Calculations with SevenNet-l3i5, run in SevenNet, provide the outward shift of the neighbours and defect formation energy of the 11 tin vacancies listed below.

```
crystal    crystal structure                                      defect  mean outward shift of neighbours (Å)  defect formation energy (eV)
AgSnSe2                 R-3m                Sn vacancy, cell of 27 atoms                                 0.294                          0.80
SiGeSn2O8               Immm                Sn vacancy, cell of 23 atoms                                 0.098                         10.01
Cu6GeSn                 Pmm2                Sn vacancy, cell of 31 atoms                                -0.106                          1.42
Si2Ge3Sn                P3m1  Sn vacancy (site 1 of 2), cell of 35 atoms                                -0.482                          1.17
SnO                        –         Sn vacancy, sheet, cell of 35 atoms                                 0.318                         -1.09
Si2Ge5Sn                P3m1                Sn vacancy, cell of 31 atoms                                -0.459                          0.96
SiGe3Sn2                P3m1  Sn vacancy (site 2 of 2), cell of 23 atoms                                -0.364                          1.29
Ni3Sn               P6_3/mmc                Sn vacancy, cell of 23 atoms                                -0.071                          2.62
SnSiO4               P-42_1m                Sn vacancy, cell of 23 atoms                                 0.088                          9.56
GeSn                wurtzite                Sn vacancy, cell of 35 atoms                                -0.433                          1.41
Sn                       fcc                Sn vacancy, cell of 26 atoms                                -0.054                          0.26
```

The defect formation energy and the outward shift of the neighbours show no evident connection across these crystals. The 3 crystals that contain oxygen have a mean defect formation energy of 6.16 eV, compared with 1.24 eV for the others. Among the crystals in the table, the Sn vacancy in SiGeSn2O8 has the highest defect formation energy, at 10.01 eV, while the Sn vacancy in SnO has the lowest, at -1.09 eV. For the Sn vacancy in Cu6GeSn the defect formation energy is 1.42 eV and for the Sn vacancy in GeSn it is 1.41 eV, nearly the same value, but the outward shift of the neighbours is -0.106 Å for the former and -0.433 Å for the latter.